**Data set of gap between filled and empty levels and maximum atomic spin moment for tin-doped crystals**

The gap between filled and empty levels and maximum atomic spin moment given here for 9 tin-doped crystals were obtained by calculation, using r2SCAN as implemented in VASP 6.6.1. All crystal structures in this set come from an earlier relaxation with PBE.

```
crystal	crystal structure	defect	gap between filled and empty levels (eV)	max. spin moment of an atom (μB)
YBi2ClO4	P4/mmm	Sn-doped, cell of 32 atoms	0.87	0.41
AlBO3	R-3c	Sn-doped, cell of 40 atoms	0.63	0.43
AlN	wurtzite	Sn-doped, cell of 36 atoms	0.11	0.18
Li2AlGaO4	C222_1	Sn-doped, cell of 32 atoms	0.08	0.22
BPO4	I-4	Sn-doped, cell of 30 atoms	0.02	0.15
Li3PO4	Pmn2_1	Sn-doped, cell of 32 atoms	0.00	0.15
Li2NbBiO6	R-3	Sn-doped, cell of 40 atoms	0.00	0.09
Al2GaN3	R3	Sn-doped, cell of 48 atoms	0.00	0.15
K2BiSbO6	R3	Sn-doped, cell of 40 atoms	0.00	0.12
```

Sn-doped AlBO3 has the largest maximum atomic spin moment in this set, 0.43 μB, while Sn-doped Li2NbBiO6 has the smallest, 0.09 μB. Looking at the gap between filled and empty levels and the maximum atomic spin moment side by side, the two tend to rise together. Sn-doped YBi2ClO4 and Sn-doped AlBO3 go against this tendency. The gap between filled and empty levels of Sn-doped YBi2ClO4 (0.87 eV) is larger than that of Sn-doped AlBO3 (0.63 eV), yet its maximum atomic spin moment (0.41 μB) is smaller than the maximum atomic spin moment of Sn-doped AlBO3 (0.43 μB).